Using PET-MAD-S 1.6 in UPET 0.3.1, the mean nearest-neighbour distance and density were calculated for 21 crystals that contain hafnium, and the results are tabulated below. The mean atomic mass column follows directly from each formula and was not calculated.

| crystal | structure | mean nearest-neighbour distance (Å) | mean atomic mass (u) | density (g/cm³) |
|---|---|---|---|---|
| MgHfHg6 | P-6m2 | 3.002 | 176 | 13.5 |
| Hf2TaNbC4 | P4/mmm | 2.265 | 85 | 12.0 |
| HfTa2Ge6 | C222 | 2.672 | 108 | 11.0 |
| ZrHfN2 | R-3m | 2.268 | 74 | 10.4 |
| HfNb3N4 | Pm-3m | 2.224 | 64 | 9.7 |
| HfTiMoN3 | Imm2 | 2.139 | 61 | 9.6 |
| HfPbO4 | I4_1md | 2.096 | 75 | 9.4 |
| ZrHf3O8 | Pmm2 | 2.059 | 63 | 9.4 |
| HfTi | C2/m | 2.987 | 113 | 9.3 |
| ZrHfH4 | P4/mmm | 2.052 | 46 | 8.4 |
| Zr2HfTiN4 | I4/mmm | 2.246 | 58 | 8.4 |
| HfSn3O8 | I-42m | 2.015 | 55 | 8.1 |
| HfSe2 | P4_2/nmc | 2.628 | 112 | 7.8 |
| BaSrHfSnO6 | P4_2/mmc | 2.228 | 62 | 7.3 |
| ZrHfO4 | P2_1/c | 2.090 | 56 | 7.3 |
| HfTi3 | Pmmm | 2.892 | 81 | 7.1 |
| CaHfO3 | cubic perovskite | 2.207 | 53 | 6.5 |
| HfS2 | P4_2/nmc | 2.501 | 81 | 6.5 |
| HfTiSe4 | Imma | 2.592 | 90 | 6.3 |
| ZrHfSe4 | Cmmm | 2.632 | 98 | 6.2 |
| SrHfP6 | Cm | 2.353 | 56 | 4.8 |

Values of mean nearest-neighbour distance range from 2.015 Å for HfSn3O8 to 3.002 Å for MgHfHg6. As a tendency, a higher mean atomic mass goes with a larger mean nearest-neighbour distance. HfPbO4 and SrHfP6 run against this: HfPbO4 has the higher mean atomic mass (75 u against 56 u), yet its mean nearest-neighbour distance is smaller, 2.096 Å against 2.353 Å. Similarly, ZrHf3O8 has a higher mean atomic mass than CaHfO3, at 63 u compared with 53 u, while its mean nearest-neighbour distance is smaller, at 2.059 Å compared with 2.207 Å.